Calculated elastic constant C12, mean nearest-neighbour distance and elastic constant C11 of crystals of space group P3m1 that contain selenium

Calculations with PET-MAD-S 1.6 in UPET gave the elastic constant C12, mean nearest-neighbour distance and elastic constant C11 shown here. The table contains 9 crystals of space group P3m1 that contain selenium.

| crystal | C12 (GPa) | mean nearest-neighbour distance (Å) | C11 (GPa) |
|---|---|---|---|
| CdSnPbSe3 | 42.4 | 2.95 | 78 |
| Zn2Hg2SeS3 | 47.3 | 2.44 | 84 |
| Hg2SeS | 43.2 | 2.60 | 68 |
| MgHg2Te2Se | 30.5 | 2.72 | 59 |
| Zn2SeS | 50.1 | 2.37 | 113 |
| CdPbTeSe | 29.5 | 2.79 | 41 |
| Zn4SeS3 | 53.4 | 2.35 | 117 |
| Zn5HgTe4Se2 | 33.3 | 2.57 | 77 |
| Cd2SeS | 46.8 | 2.57 | 76 |

The elastic constant C11 ranges from 41 GPa for CdPbTeSe to 117 GPa for Zn4SeS3. In most cases, the crystal with the higher elastic constant C12 also has the higher elastic constant C11. Some pairs break this pattern. Against the trend, the elastic constant C11 of Hg2SeS is lower than that of Zn5HgTe4Se2, at 68 GPa against 77 GPa. This holds although the elastic constant C12 of Hg2SeS is higher, at 43.2 GPa against 33.3 GPa. The 4 crystals that contain zinc have a mean elastic constant C11 of 98 GPa. The other crystals have a mean of 64 GPa. Consider the series Zn2SeS 113 GPa, Cd2SeS 76 GPa, Hg2SeS 68 GPa. One element moves down its group, and the elastic constant C11 falls at every step.